Outward shift of the neighbours, maximum shift of a host atom and defect formation energy in hafnium vacancies

The following table contains the outward shift of the neighbours, maximum shift of a host atom and defect formation energy of 12 hafnium vacancies. None of the values are measured. They were obtained from calculations with MACE-MPA-0 in MACE 0.3.16.

```
crystal	crystal structure	defect	mean outward shift of neighbours (Å)	max. shift of a host atom (Å)	defect formation energy (eV)
Hf3As2S3	P-62m	Hf vacancy, cell of 23 atoms	-0.101	0.3	4.230
HfPd3	P6_3/mmc	Hf vacancy (site 1 of 2), cell of 31 atoms	-0.019	0.2	4.070
HfAl2	P6_3/mmc	Hf vacancy, cell of 35 atoms	0.017	0.0	1.579
HfTi3CN3	R3m	Hf vacancy, cell of 31 atoms	0.055	0.1	4.927
HfTaAlC	P-3m1	Hf vacancy, cell of 31 atoms	0.077	0.1	4.340
HfTiCN	R3m	Hf vacancy, cell of 27 atoms	0.087	0.1	5.194
Hf4TiN5	R-3m	Hf vacancy (site 2 of 2), cell of 29 atoms	0.093	0.1	2.428
Hf5C2N3	R-3m	Hf vacancy (next to 6 C), cell of 29 atoms	0.104	0.1	6.688
ZrHfC2	R-3m	Hf vacancy, cell of 27 atoms	0.137	0.1	8.172
HfSO	P2_13	Hf vacancy, cell of 23 atoms	0.215	0.2	8.798
ZrHfO4	Cmmm	Hf vacancy, cell of 23 atoms	0.364	1.0	15.537
ZrHf3O8	P-42m	Hf vacancy (site 1 of 2), cell of 23 atoms	0.389	0.6	16.060
```

In general, the defect formation energy is higher where the outward shift of the neighbours is larger, with some exceptions. Not every pair follows this rule. With 0.093 Å against 0.055 Å, the Hf vacancy in Hf4TiN5 has a larger outward shift of the neighbours than the Hf vacancy in HfTi3CN3, but its defect formation energy is lower: 2.428 eV compared with 4.927 eV. Likewise, the Hf vacancy in HfAl2 has a larger outward shift of the neighbours than the Hf vacancy in Hf3As2S3 (0.017 Å and -0.101 Å, respectively), and yet its defect formation energy is lower, with 1.579 eV compared with 4.230 eV. The 3 crystals that contain oxygen have a mean outward shift of the neighbours of 0.323 Å, compared with 0.050 Å for the others. The largest outward shift of the neighbours in the table belongs to the Hf vacancy in ZrHf3O8 (0.389 Å), while the Hf vacancy in Hf3As2S3 has the smallest (-0.101 Å). The defect energies are for neutral defects, with atoms exchanged with the pure elements.